**Values of density of states near the Fermi level and substitution energy in point defects in crystals that contain tin**

For 13 point defects in crystals that contain tin I have put together the density of states near the Fermi level and substitution energy below. None of these numbers are measured. They come from PBEsol calculations run in GPAW.

| crystal | crystal structure | defect | DOS within 0.4 eV of the Fermi level (states/eV per atom) | substitution energy (eV) |
|---|---|---|---|---|
| Ca2SnPCl3 | P4/mmm | Se-doped, cell of 28 atoms | 0.159 | -0.75 |
| SiSn | P3m1 | P-doped, cell of 24 atoms | 0.205 | -0.13 |
| Ge2Sn3 | R-3m | Bi-doped, cell of 30 atoms | 0.215 | 0.17 |
| Nb3Sn | Pm-3n | Si-doped, cell of 32 atoms | 1.101 | -0.80 |
| Li2ZnPd4Sn | R-3m | In-doped, cell of 32 atoms | 0.384 | -0.25 |
| Cu2AgSn | Pmn2_1 | Ge-doped, cell of 32 atoms | 0.265 | 0.22 |
| CdAuSn2 | P-3m1 | Pb-doped, cell of 36 atoms | 0.363 | 0.36 |
| MgCu4Sn | F-43m | Zn-doped, cell of 24 atoms | 0.129 | -0.06 |
| Ba5Sn3 | I4/mcm | In-doped, cell of 32 atoms | 0.715 | 0.99 |
| Sn | P6_3/mmc | As-doped, cell of 36 atoms | 0.210 | 0.46 |
| Ge9Sn | R3m | P-doped, cell of 30 atoms | 0.151 | 0.55 |
| SnP | rock salt | Bi-doped, cell of 32 atoms | 0.331 | 0.52 |
| SnGeSiC | P6_3mc | Ga-doped, cell of 32 atoms | 0.103 | 0.29 |

The substitution energy is highest for In-doped Ba5Sn3 (0.99 eV) and lowest for Si-doped Nb3Sn (-0.80 eV). Knowing the density of states near the Fermi level of a crystal here tells you little about its substitution energy. The defect energies are for neutral defects, with atoms exchanged against the pure elements.